The table lists the Poisson's ratio and minimum optical phonon frequency of 6 crystals of space group Cmmm that contain niobium, all calculated with PET-OMAD-S in UPET 0.3.1.

```
crystal,Poisson's ratio,min. optical phonon at Γ (cm⁻¹)
ZrNb7N8,0.294,-226
HfNb7N8,0.301,-204
TiNb7N8,0.309,-172
NbSi,0.328,-74
HfNb2Si3,0.343,-52
Ta3Nb,0.434,49
```

The ranking by minimum optical phonon frequency matches the ranking by Poisson's ratio for every crystal in the table. In the phonon table, imaginary frequencies are written as negative numbers. Their presence means that this form of the structure is not stable.